We calculated the work function and density of states near the Fermi level of 9 films with (010) faces with r2SCAN, running the calculations in VASP 6.6.1. The table gathers the results. The geometry of each crystal comes from an earlier relaxation with PBE, a separate method.

<table>
<tr><th>crystal</th><th>crystal structure</th><th>film</th><th>work function (eV)</th><th>DOS within 0.2 eV of the Fermi level (states/eV per atom)</th></tr>
<tr><td>W3MoSi8(010)</td><td>Cmmm</td><td>7.9 Å</td><td>4.6</td><td>0.43</td></tr>
<tr><td>ZrTiCrN3(010)</td><td>Imm2</td><td>6.6 Å</td><td>3.0</td><td>0.35</td></tr>
<tr><td>W4Mo(010)</td><td>Fmmm</td><td>6.7 Å</td><td>4.9</td><td>0.85</td></tr>
<tr><td>TiNbO4(010)</td><td>Cmmm</td><td>13.6 Å</td><td>4.4</td><td>0.56</td></tr>
<tr><td>Na2CuO2(010)</td><td>Immm</td><td>4.5 Å</td><td>2.8</td><td>0.19</td></tr>
<tr><td>HfTiSi2(010)</td><td>P2_1/m</td><td>5.6 Å</td><td>4.0</td><td>0.43</td></tr>
<tr><td>Zr2HfCN2(010)</td><td>Immm</td><td>9.2 Å</td><td>2.3</td><td>0.23</td></tr>
<tr><td>Zr2SiGe(010)</td><td>P2_1/m</td><td>7.7 Å</td><td>3.5</td><td>0.45</td></tr>
<tr><td>Ta2NbCN2(010)</td><td>Amm2</td><td>13.8 Å</td><td>4.5</td><td>0.35</td></tr>
</table>

There is a tendency here, though not a strict law. A higher density of states near the Fermi level generally goes with a larger work function. Not every pair follows this rule. Zr2SiGe(010) has a higher density of states near the Fermi level than Ta2NbCN2(010) (0.45 states/eV per atom against 0.35 states/eV per atom), yet its work function is smaller: 3.5 eV against 4.5 eV.